Calculated band gap and ionisation energy of sheets that contain hafnium

Calculated values (rev-vdW-DF2, CP2K 2026.2) of the band gap and ionisation energy are listed for 10 sheets that contain hafnium. All structures were first relaxed with PBE+D3(BJ).

```
crystal             form  band gap (eV)  ionisation energy (eV)
ZrHf2Se6        2 layers            0.4                     5.7
Hf3Se5S         2 layers            0.6                     5.8
Zr2HfS6     single layer            1.1                     6.7
ZrHf2Se2S4  single layer            0.8                     6.1
ZrHfSe4     single layer            0.4                     5.7
ZrHfS4          2 layers            1.1                     6.6
HfS2        single layer            1.3                     6.6
ZrHf3S8         2 layers            1.1                     6.6
ZrHfSn2S8   single layer            1.3                     6.8
HfSe2       single layer            0.6                     5.7
```

The 5 crystals that contain selenium have a mean ionisation energy of 5.8 eV, the others one of 6.7 eV. Band gap and ionisation energy mostly rise together: a larger band gap usually means a higher ionisation energy. This does not hold for HfS2 and Zr2HfS6. The band gap of HfS2, 1.3 eV, exceeds the 1.1 eV of Zr2HfS6, but the ionisation energy of HfS2 is lower: 6.6 eV against 6.7 eV.